Maximum shift of a host atom, outward shift of the neighbours, defect formation energy and maximum gap near the Fermi level of point defects in crystals that contain aluminium

Using VASP with r2SCAN, we computed the maximum shift of a host atom, outward shift of the neighbours, defect formation energy and maximum gap near the Fermi level of 17 point defects in crystals that contain aluminium. The results are listed in the table.

| crystal | crystal structure | defect | max. shift of a host atom (Å) | mean outward shift of neighbours (Å) | defect formation energy (eV) | max. gap near the Fermi level (eV) |
|---|---|---|---|---|---|---|
| Al4Sb3As | I-42m | Sb-on-Al antisite, cell of 32 atoms | 0.548 | 0.264 | 2.139 | 0.216 |
| Al2GaInO6 | R3 | Al vacancy (site 1 of 2), cell of 39 atoms | 0.427 | 0.260 | 12.351 | 2.868 |
| ScAl2InO6 | R3 | Al vacancy (site 2 of 2), cell of 39 atoms | 0.407 | 0.205 | 13.015 | 3.331 |
| Al3GaO6 | R3 | Al vacancy (site 1 of 3), cell of 39 atoms | 0.372 | 0.174 | 12.851 | 4.724 |
| AlGa3In4N8 | P3m1 | In-on-Ga antisite (site 3 of 3), cell of 48 atoms | 0.160 | 0.158 | 0.827 | 0.304 |
| Al4As3P | Pmm2 | As-on-Al antisite (next to 2 As and 2 P), cell of 32 atoms | 0.194 | 0.141 | 2.827 | 0.510 |
| YSc2AlN4 | P2/m | N vacancy (next to 1 Al, 3 Sc and 2 Y), cell of 31 atoms | 0.172 | 0.068 | 3.864 | 0.575 |
| Al4SbAs2P | Pm | As-on-P antisite, cell of 32 atoms | 0.065 | 0.063 | 0.099 | 1.292 |
| AlCuCl4 | P-42c | Cu vacancy, cell of 23 atoms | 0.091 | 0.043 | 0.509 | 3.987 |
| Al5GaP6 | P31m | Ga-on-Al antisite (site 1 of 2), cell of 36 atoms | 0.005 | 0.000 | 0.479 | 2.036 |
| Al2GaSb3 | P3m1 | Ga-on-Al antisite (site 2 of 2), cell of 24 atoms | 0.011 | -0.009 | 0.069 | 0.813 |
| Al2GaInSb4 | I-42m | Ga-on-Al antisite, cell of 32 atoms | 0.010 | -0.009 | 0.093 | 0.867 |
| Al3Ga2Sb5 | R3m | Ga-on-Al antisite (site 1 of 3), cell of 30 atoms | 0.011 | -0.011 | 0.063 | 0.846 |
| MgAl2S4 | spinel | Al-on-Mg antisite, cell of 28 atoms | 0.116 | -0.112 | 2.215 | 2.779 |
| AlIn3P4 | P-43m | P vacancy, cell of 31 atoms | 0.454 | -0.146 | 3.373 | 1.333 |
| Al2AsP | P-4m2 | As vacancy, cell of 31 atoms | 0.340 | -0.243 | 4.304 | 0.451 |
| AlIn4As4P | Cm | In vacancy (site 1 of 4), cell of 29 atoms | 0.382 | -0.276 | 4.095 | 0.682 |

At the top end, the maximum shift of a host atom of the Sb-on-Al antisite in Al4Sb3As was 0.548 Å. At the bottom end was the Ga-on-Al antisite in Al5GaP6, with a maximum shift of a host atom of 0.005 Å. I found that a larger maximum shift of a host atom usually went together with a higher defect formation energy.

The Sb-on-Al antisite in Al4Sb3As and the As vacancy in Al2AsP went against this. With 0.548 Å, the Sb-on-Al antisite in Al4Sb3As had a larger maximum shift of a host atom than the As vacancy in Al2AsP, which had 0.340 Å. Even so, the defect formation energy of the Sb-on-Al antisite in Al4Sb3As, 2.139 eV, was lower than that of the As vacancy in Al2AsP, 4.304 eV. Averaged over the 3 crystals that contain oxygen, the maximum shift of a host atom was 0.402 Å. For the other crystals it was 0.183 Å.